The table below lists the distance to the site's neighbours and change in volume per atom of 9 point defects in crystals that contain magnesium, calculated with PET-OMAD-S in UPET 0.3.1.

| crystal | crystal structure | defect | mean distance to neighbours (Å) | change in volume (%) |
|---|---|---|---|---|
| MgZn3O4 | P3m1 | 5.56% Al | 1.8039 | −0.16 |
| MgMoN2 | P6_3/mmc | In-doped, cell of 32 atoms | 2.2148 | 2.56 |
| MgHgS2 | R3m | Ga-doped, +1.5% biaxial strain in the (0001) plane, cell of 28 atoms | 2.3181 | −0.65 |
| MgHfB4 | Pmmm | 12.5% Ti | 2.4543 | −0.91 |
| MgCd3Se2S2 | Cmm2 | In-doped, cell of 32 atoms | 2.5562 | 1.20 |
| BaMgAgGe2 | I-4m2 | Si-doped, cell of 25 atoms | 2.6380 | −0.47 |
| Mg2Cd3Ag3 | P-6m2 | Ga-doped, cell of 24 atoms | 2.9345 | −0.75 |
| Li11Mg | P-6m2 | Zn-doped, cell of 48 atoms | 2.9594 | −2.07 |
| MgAl | P2/m | 16.7% Li | 3.0530 | −3.32 |

The largest distance to the site's neighbours in the table belongs to MgAl with 16.7% Li (3.0530 Å), the smallest to MgZn3O4 with 5.56% Al (1.8039 Å). Crystals with a larger distance to the site's neighbours tend to have a smaller change in volume per atom, although the relation is not strict. One departure from the trend concerns In-doped MgCd3Se2S2 and Ga-doped MgHgS2. With a distance to the site's neighbours of 2.5562 Å, In-doped MgCd3Se2S2 lies above Ga-doped MgHgS2 at 2.3181 Å, but its change in volume per atom, 1.20 %, is larger than that of Ga-doped MgHgS2, −0.65 %.